Below: work function, surface energy and mean nearest-neighbour distance for 13 films that contain germanium, as calculated with PBEsol in VASP 6.6.1.

| crystal | crystal structure | film | work function (eV) | surface energy (J/m²) | mean nearest-neighbour distance (Å) |
|---|---|---|---|---|---|
| LaCoCuGe2(100) | I-4m2 | 4.1 Å | 3.8 | 1.309 | 2.380 |
| CoNiSiGe(010) | P2_1/m | 8.1 Å | 4.7 | 2.066 | 2.247 |
| Si3GeC2(010) | Cc | 5.1 Å | 5.1 | 1.550 | 1.939 |
| Pt2SiGe(100) | Pmn2_1 | 3.6 Å | 4.9 | 1.126 | 2.433 |
| NiPdGe2(010) | Pmc2_1 | 18.0 Å | 4.4 | 1.672 | 2.394 |
| MnCo2Ge(110) | Heusler | 8.0 Å | 4.8 | 2.199 | 2.391 |
| PdPtSiGe(100) | Pmn2_1 | 7.2 Å | 4.8 | 1.528 | 2.401 |
| Ni2SiGe(010) | Pmn2_1 | 10.5 Å | 4.7 | 1.946 | 2.305 |
| CaGe2(11-20) | R-3m | 4.0 Å | 3.9 | 0.797 | 2.559 |
| PtIrSiGe(100) | Pmn2_1 | 3.6 Å | 4.8 | 1.384 | 2.377 |
| NiPtGe2(010) | Pmc2_1 | 6.0 Å | 4.8 | 1.875 | 2.393 |
| TiSiGe(010) | Fdd2 | 8.6 Å | 4.0 | 1.970 | 2.562 |
| NiSiGe(110) | half-Heusler | 9.8 Å | 4.8 | 1.135 | 2.354 |

Of the crystals in the table, MnCo2Ge(110) had the highest surface energy (2.199 J/m²) and CaGe2(11-20) the lowest surface energy (0.797 J/m²). Comparing the surface energy with the mean nearest-neighbour distance gave no clear pattern for this set. Similar surface energy did not mean similar mean nearest-neighbour distance here. For Si3GeC2(010) and PdPtSiGe(100) the surface energy was 1.550 J/m² and 1.528 J/m², while the mean nearest-neighbour distance was 1.939 Å and 2.401 Å.